## Calculated bulk modulus, mean nearest-neighbour distance, elastic constant C33 and Young's modulus for crystals that contain silicon

Below are the bulk modulus, mean nearest-neighbour distance, elastic constant C33 and Young's modulus of 16 crystals that contain silicon. All values come from PBEsol calculations run in VASP. Calculations of this kind do not show whether all of these crystals can be made. Some of them exist only on paper.

| crystal | structure | bulk modulus (GPa) | mean nearest-neighbour distance (Å) | C33 (GPa) | Young's modulus (GPa) |
|---|---|---|---|---|---|
| MoSi2 | I4/mmm | 219.9 | 2.5875 | 523.77 | 442.1 |
| Mo2Si3Ge | P4mm | 208.3 | 2.5955 | 471.91 | 413.1 |
| VSi2 | P6_222 | 188.0 | 2.4716 | 467.38 | 369.4 |
| AlSiCN | P3m1 | 209.6 | 1.8496 | 429.08 | 349.0 |
| Ti4AlSiN2 | P-6m2 | 177.9 | 2.2286 | 326.56 | 295.9 |
| ZrNiRuSi2 | I-4m2 | 197.4 | 2.4331 | 338.83 | 254.0 |
| TiSi3C4 | R3m | 204.5 | 1.9032 | 453.88 | 226.8 |
| SiGeSn2O8 | I-4m2 | 197.1 | 1.7616 | 424.69 | 214.4 |
| TiNiSi2 | P4/mmm | 170.4 | 2.5713 | 281.17 | 144.7 |
| Si3GeSn2 | I-4m2 | 66.6 | 2.5118 | 108.98 | 105.3 |
| SiGe2Sn | P-4m2 | 63.7 | 2.4806 | 104.31 | 100.3 |
| CdSiAs2 | I-42d | 67.2 | 2.4349 | 86.67 | 83.4 |
| Zn3CdSiSnO8 | R3m | 165.4 | 1.8966 | 217.12 | 81.7 |
| BaSiF6 | R-3m | 61.1 | 1.8401 | 133.36 | 72.1 |
| LaYSi | I4/mmm | 59.4 | 3.0626 | 133.44 | 56.2 |
| Li2ZnSiS4 | I-4 | 47.9 | 2.2297 | 62.49 | 55.2 |

The largest and smallest values of bulk modulus are found for MoSi2 (219.9 GPa) and Li2ZnSiS4 (47.9 GPa) respectively. As a rule, the bulk modulus rises as the Young's modulus rises, although individual crystals deviate. The tendency does not hold for VSi2 and TiSi3C4. Although VSi2 has a higher Young's modulus (369.4 GPa against 226.8 GPa), its bulk modulus is lower (188.0 GPa against 204.5 GPa). Ti4AlSiN2 and SiGeSn2O8 also run against the tendency. The Young's modulus of Ti4AlSiN2 is higher, at 295.9 GPa compared with 214.4 GPa, but its bulk modulus, 177.9 GPa, is lower than that of SiGeSn2O8 (197.1 GPa).